The ionisation energy, band gap and electron affinity of films with (11-20) faces that contain phosphorus from calculation

The following table gives 13 films with (11-20) faces that contain phosphorus together with their ionisation energy, band gap and electron affinity, as obtained from HSE06@PBE calculations run in GPAW. Before these calculations, the structures had been relaxed with another method, PBEsol.

```
crystal,crystal structure,film,ionisation energy (eV),band gap (eV),electron affinity (eV)
Ga2AsP(11-20),R3m,7.8 Å,5.502,1.7,3.788
Mg3P2(11-20),P-3m1,12.4 Å,4.695,1.6,3.063
AlInAsP(11-20),P3m1,8.1 Å,5.683,2.1,3.574
GaAlP2(11-20),R3m,5.8 Å,6.002,1.1,4.891
AlGaInP3(11-20),P3m1,5.9 Å,5.889,1.2,4.685
Ga2In2SbAsP2(11-20),–,"8 Å, Sb at the surface",5.330,1.9,3.468
Al2AsP(11-20),R3m,5.9 Å,5.872,1.0,4.908
Cd4AsPCl2(11-20),–,"9 Å, As at the surface",5.637,1.6,4.045
AlInP2(11-20),P3m1,18.0 Å,5.665,2.0,3.671
In2AsP(11-20),R3m,8.5 Å,5.385,1.7,3.732
Al2SbP(11-20),P3m1,10.2 Å,5.231,1.5,3.764
GaIn2P3(11-20),P3m1,10.1 Å,5.652,1.7,3.966
GaInAsP(11-20),–,"8 Å, As at the surface",5.558,2.1,3.501
```

As a rule, though not without exceptions, the crystals whose band gap is larger have a smaller electron affinity. Look at AlInP2(11-20) and Mg3P2(11-20) to see that the rule is not strict: AlInP2(11-20) has a larger band gap (2.0 eV against 1.6 eV), but a larger electron affinity (3.671 eV against 3.063 eV). Al2AsP(11-20) stands out with the largest electron affinity in the table (4.908 eV), while the smallest electron affinity belongs to Mg3P2(11-20) (3.063 eV). It helps to split the table in two. Of the crystals, 6 contain aluminium, and their mean electron affinity is 4.249 eV, whereas the other crystals have a mean of 3.652 eV.